For 11 crystals that contain selenium the table gives volume per atom and formation energy. The numbers were calculated with LAK, run in VASP. Unlike the other columns, the mean atomic mass is fixed by the formula rather than calculated.

| crystal | structure | volume per atom (Å³) | mean atomic mass (u) | formation energy (eV/atom) |
|---|---|---|---|---|
| Pb4Te3Se | Pm-3m | 36.068 | 161.32 | -0.526 |
| CdHgTeSe | Pmm2 | 34.290 | 129.89 | -0.372 |
| CdHg2Se3 | Cmc2_1 | 31.165 | 125.08 | -0.315 |
| OsSe2 | Pa-3 | 18.392 | 116.06 | -0.187 |
| CdHg3SeS3 | Amm2 | 28.310 | 111.17 | -0.268 |
| RbSe3Br | R3m | 37.391 | 80.46 | -0.497 |
| Mn2TeSe | P3m1 | 30.313 | 79.11 | -0.759 |
| NaAsSe2 | R3m | 24.066 | 63.96 | -0.468 |
| Zn3CdSeS3 | Amm2 | 22.636 | 60.46 | -0.979 |
| Zn3SeS2 | I-4m2 | 21.443 | 56.54 | -1.042 |
| Be3CdSeS3 | Amm2 | 18.337 | 39.32 | -0.887 |

- OsSe2 has the highest formation energy in the table, -0.187 eV/atom, while Zn3SeS2 has the lowest, -1.042 eV/atom.
- As the formation energy goes up, the mean atomic mass mostly goes up with it.
- Take CdHg3SeS3 and Pb4Te3Se: the formation energy is higher for CdHg3SeS3 (-0.268 eV/atom against -0.526 eV/atom), but the mean atomic mass is lower (111.17 u against 161.32 u).
- The mean formation energy is -0.318 eV/atom for the 3 crystals that contain mercury and -0.668 eV/atom for all the others.